The table lists lattice parameter c and mean nearest-neighbour distance for 14 crystals of space group P2/c. All values were calculated with PET-MAD-S 1.6+D3(BJ) in UPET.

```json
[
  {"crystal": "ZrBr4", "c (Å)": 6.568, "mean nearest-neighbour distance (Å)": 2.55},
  {"crystal": "AlAgW2O8", "c (Å)": 4.865, "mean nearest-neighbour distance (Å)": 1.86},
  {"crystal": "ZrCl4", "c (Å)": 6.247, "mean nearest-neighbour distance (Å)": 2.40},
  {"crystal": "ScTaO4", "c (Å)": 5.091, "mean nearest-neighbour distance (Å)": 1.95},
  {"crystal": "ZrI4", "c (Å)": 7.067, "mean nearest-neighbour distance (Å)": 2.78},
  {"crystal": "YTaO4", "c (Å)": 5.293, "mean nearest-neighbour distance (Å)": 1.97},
  {"crystal": "InAgW2O8", "c (Å)": 5.033, "mean nearest-neighbour distance (Å)": 1.89},
  {"crystal": "SnCl4", "c (Å)": 6.188, "mean nearest-neighbour distance (Å)": 2.40},
  {"crystal": "ZrPtSe4", "c (Å)": 6.393, "mean nearest-neighbour distance (Å)": 2.56},
  {"crystal": "TiCl4", "c (Å)": 5.940, "mean nearest-neighbour distance (Å)": 2.25},
  {"crystal": "HfCl4", "c (Å)": 6.224, "mean nearest-neighbour distance (Å)": 2.38},
  {"crystal": "TiBr4", "c (Å)": 6.310, "mean nearest-neighbour distance (Å)": 2.41},
  {"crystal": "YScAlN3", "c (Å)": 5.534, "mean nearest-neighbour distance (Å)": 2.16},
  {"crystal": "HfI4", "c (Å)": 7.054, "mean nearest-neighbour distance (Å)": 2.76}
]
```

Where the lattice parameter c is larger, the mean nearest-neighbour distance is usually larger as well. Compare ZrBr4 (lattice parameter c 6.568 Å, mean nearest-neighbour distance 2.55 Å) with ZrPtSe4 (lattice parameter c 6.393 Å, mean nearest-neighbour distance 2.56 Å). ZrBr4 has the larger lattice parameter c, yet the smaller mean nearest-neighbour distance. Of all entries, ZrI4 has the largest mean nearest-neighbour distance (2.78 Å) and AlAgW2O8 the smallest (1.86 Å). The mean nearest-neighbour distance goes up at some steps and down at others as one element moves down its group: TiCl4 2.25 Å, ZrCl4 2.40 Å, HfCl4 2.38 Å.